Computed formation energy and linear thermal expansion coefficient at 300 K of crystals of space group I-4m2

This table covers 9 crystals of space group I-4m2. The columns give formation energy and linear thermal expansion coefficient at 300 K, calculated with PBEsol using VASP 6.6.1.

\begin{tabular}{lrr}
\hline
crystal & formation energy (eV/atom) & linear thermal expansion at 300 K (×10⁻⁶/K) \\
\hline
Zn2CdO3 & -1.309 & 3 \\
HfPtRuSi2 & -0.834 & 8 \\
Zn2BeSe3 & -0.687 & 7 \\
Zn3Te2S & -0.487 & 8 \\
Al3As2P & -0.474 & 4 \\
Al2InAsP2 & -0.397 & 4 \\
Al3SbAs2 & -0.298 & 4 \\
SiGe5 & 0.007 & 5 \\
In2BP3 & 0.059 & 5 \\
\hline
\end{tabular}

The formation energy ranges from -1.309 eV/atom for Zn2CdO3 to 0.059 eV/atom for In2BP3. The formation energy and the linear thermal expansion coefficient at 300 K show no clear relation in this table. The mean formation energy is -0.828 eV/atom among the 3 crystals that contain zinc. It is -0.323 eV/atom among the others.